Crystals of space group Fdd2: calculated maximum atomic spin moment and volume per atom

The table lists the maximum atomic spin moment and volume per atom of 10 crystals of space group Fdd2, calculated at the PBE+U level with VASP. The mean atomic mass is not a computed quantity but follows directly from the chemical formula.

<table>
<tr><th>crystal</th><th>max. spin moment of an atom (μB)</th><th>mean atomic mass (u)</th><th>volume per atom (Å³)</th></tr>
<tr><td>Rb3Fe2O4</td><td>4.19</td><td>48.01</td><td>18.34</td></tr>
<tr><td>Rb2MnC2O6</td><td>4.62</td><td>31.44</td><td>17.68</td></tr>
<tr><td>Rb2KCo2O4</td><td>2.88</td><td>43.54</td><td>17.01</td></tr>
<tr><td>MnAg2Ge2O6</td><td>4.58</td><td>46.54</td><td>15.85</td></tr>
<tr><td>Mn2Mo2O7</td><td>4.60</td><td>37.62</td><td>14.09</td></tr>
<tr><td>SrMnOF4</td><td>2.87</td><td>33.51</td><td>13.67</td></tr>
<tr><td>SrV2As2O10</td><td>1.09</td><td>33.29</td><td>13.01</td></tr>
<tr><td>V2CdAs2O10</td><td>1.07</td><td>34.94</td><td>12.45</td></tr>
<tr><td>V2CdP2O10</td><td>1.08</td><td>29.08</td><td>11.42</td></tr>
<tr><td>V2CdN2O10</td><td>1.08</td><td>26.82</td><td>10.18</td></tr>
</table>

Of all entries, Rb2MnC2O6 shows the largest maximum atomic spin moment, 4.62 μB, whereas the maximum atomic spin moment of V2CdAs2O10, 1.07 μB, is the smallest. The volume per atom generally follows the maximum atomic spin moment, being larger in crystals whose maximum atomic spin moment is larger.

A counterexample is given by Mn2Mo2O7 and Rb3Fe2O4. With a maximum atomic spin moment of 4.60 μB, Mn2Mo2O7 exceeds Rb3Fe2O4 (4.19 μB) in this respect, but its volume per atom, 14.09 Å³, is smaller than the 18.34 Å³ found for Rb3Fe2O4. The 4 crystals that contain vanadium have a mean maximum atomic spin moment of 1.08 μB, compared with 3.96 μB for the remaining entries.